**Calculated band gap and effective hole mass of crystals of space group P3m1 that contain phosphorus**

Below are the calculated band gap and effective hole mass of 6 crystals of space group P3m1 that contain phosphorus. All values come from r2SCAN+rVV10 calculations in VASP. Structural relaxation was done separately, with PBEsol, before these calculations.

\begin{tabular}{lrr}
\hline
crystal & band gap (eV) & hole mass (mₑ) \\
\hline
AlInP2 & 1.757 & 0.335 \\
AlGa5P6 & 1.692 & 0.303 \\
AlGa2AsP2 & 1.748 & 0.252 \\
GaInP2 & 1.047 & 0.248 \\
AlIn2AsP2 & 1.510 & 0.212 \\
In4AsP3 & 0.784 & 0.167 \\
\hline
\end{tabular}

In general, the effective hole mass is larger where the band gap is larger. AlGa2AsP2 and AlGa5P6 run against this tendency. The band gap is 1.748 eV for AlGa2AsP2 and 1.692 eV for AlGa5P6, but the effective hole mass of AlGa2AsP2, 0.252 mₑ, is smaller than that of AlGa5P6, 0.303 mₑ.